The net spin moment per atom, density of states near the Fermi level, degree of spin polarisation near the Fermi level and formation energy given here for 8 crystals of space group P2_1 are computed values. They come from PBEsol calculations carried out with VASP.

| crystal | net moment per atom (μB) | DOS within 0.2 eV of the Fermi level (states/eV per atom) | degree of spin polarisation (%) | formation energy (eV/atom) |
|---|---|---|---|---|
| TiMnSi2 | 0.12 | 0.640 | 5.05 | -0.5300 |
| Cr2GaAs | 0.28 | 0.946 | 22.26 | -0.0487 |
| Ga2FeCo | 0.56 | 0.945 | 31.41 | -0.1824 |
| Mn2SiGe | 0.50 | 0.704 | 40.91 | -0.3594 |
| FeCoSn2 | 0.33 | 0.677 | 48.64 | 0.0625 |
| GaFe2N | 0.47 | 0.632 | 55.20 | -0.0343 |
| InFe2P | 0.55 | 0.695 | 58.38 | -0.0942 |
| MnFeGe2 | 0.76 | 0.726 | 61.35 | -0.1927 |

Sorting by net spin moment per atom roughly sorts the crystals by degree of spin polarisation near the Fermi level as well. Where the net spin moment per atom is larger, the degree of spin polarisation near the Fermi level is usually higher. The trend does not hold for Ga2FeCo and GaFe2N. Ga2FeCo has a larger net spin moment per atom than GaFe2N (0.56 μB and 0.47 μB). Its degree of spin polarisation near the Fermi level of 31.41 % is still lower than the 55.20 % of GaFe2N. Splitting the table helps here. The 5 crystals that contain iron average 0.53 μB in net spin moment per atom, and the rest average 0.30 μB. The net spin moment per atom of MnFeGe2 is the largest in this set, at 0.76 μB. At the other end, TiMnSi2 has a net spin moment per atom of 0.12 μB.